### Density and volume per atom in crystals that contain silicon, calculated values

The density and volume per atom shown for these 12 crystals that contain silicon come from WC calculations run in SIESTA 5.4.2. Unlike the other columns, the mean atomic mass follows directly from the formula.

| crystal | structure | density (g/cm³) | mean atomic mass (u) | volume per atom (Å³) |
|---|---|---|---|---|
| ZrHfCo2Ni2Si4 | C2/m | 7.70 | 61.73 | 13.3 |
| ZrTi3Si2Ge2 | Pmm2 | 5.66 | 54.53 | 16.0 |
| Ni8Si6GeSn | Amm2 | 7.02 | 51.84 | 12.3 |
| MoSi2 | P6_222 | 6.29 | 50.71 | 13.4 |
| TiSiGe | C2/c | 5.54 | 49.53 | 14.8 |
| ZnCdSiO4 | Imma | 5.81 | 38.55 | 11.0 |
| CoNiSi4 | R-3m | 4.96 | 38.33 | 12.8 |
| HfTiSiGeO8 | I-4m2 | 5.91 | 37.92 | 10.7 |
| Si3Se2O4 | C2 | 3.21 | 34.02 | 17.6 |
| VMoSi2C4 | P3m1 | 4.65 | 31.39 | 11.2 |
| ZnSiN2 | P3m1 | 4.80 | 30.37 | 10.5 |
| ZrSi3O8 | R3m | 2.08 | 25.29 | 20.2 |

Crystals with a higher mean atomic mass tend to have a higher density, though not in every case. Compared with HfTiSiGeO8, TiSiGe has the higher mean atomic mass (49.53 u against 37.92 u) and still the lower density (5.54 g/cm³ against 5.91 g/cm³). Density equals the mean atomic mass divided by the volume per atom. For TiSiGe the volume per atom is 14.8 Å³, against 10.7 Å³ for HfTiSiGeO8, which outweighs its heavier atoms and makes TiSiGe the less dense crystal. ZrTi3Si2Ge2 and MoSi2 form a further exception: ZrTi3Si2Ge2 has the higher mean atomic mass (54.53 u against 50.71 u), yet its density is lower than that of MoSi2 (5.66 g/cm³ against 6.29 g/cm³). ZrTi3Si2Ge2 is less dense than MoSi2 although its atoms are heavier. The reason is the larger volume per atom, 16.0 Å³ against 13.4 Å³, since density is the mean atomic mass divided by the volume per atom.